Defect formation energy and gap between filled and empty levels of selected point defects in crystals that contain bromine

For 7 point defects in crystals that contain bromine we give the defect formation energy and gap between filled and empty levels. All values were computed with PBE using VASP 6.6.1.

| crystal | crystal structure | defect | defect formation energy (eV) | gap between filled and empty levels (eV) |
|---|---|---|---|---|
| RbKIBr | P4/mmm | I vacancy, cell of 31 atoms | 3.6 | 0.1 |
| PbSbBrO2 | I4mm | Sb vacancy, cell of 24 atoms | 3.8 | 0.0 |
| NaBr | R-3m | Na vacancy, +1.5% biaxial strain in the (111) plane, cell of 31 atoms | 1.0 | 0.0 |
| KBrO3 | R3m | Br interstitial, cell of 46 atoms | 1.6 | 0.8 |
| Li2BrCl | P4/mmm | Cl-on-Br antisite, cell of 32 atoms | -0.5 | 5.4 |
| KNaBr2F8 | I422 | Li interstitial, cell of 25 atoms | -2.5 | 0.9 |
| Na3GdBr6 | R3 | Na vacancy (site 2 of 3), cell of 29 atoms | 4.2 | 0.0 |

Crystals with a larger gap between filled and empty levels mostly have a lower defect formation energy. Compare the I vacancy in RbKIBr with the Na vacancy in NaBr: the gap between filled and empty levels is 0.1 eV and 0.0 eV respectively, so the I vacancy in RbKIBr has the larger gap between filled and empty levels, yet its defect formation energy is higher (3.6 eV against 1.0 eV). Defect energies here are for neutral defects, with atoms exchanged with the pure elements.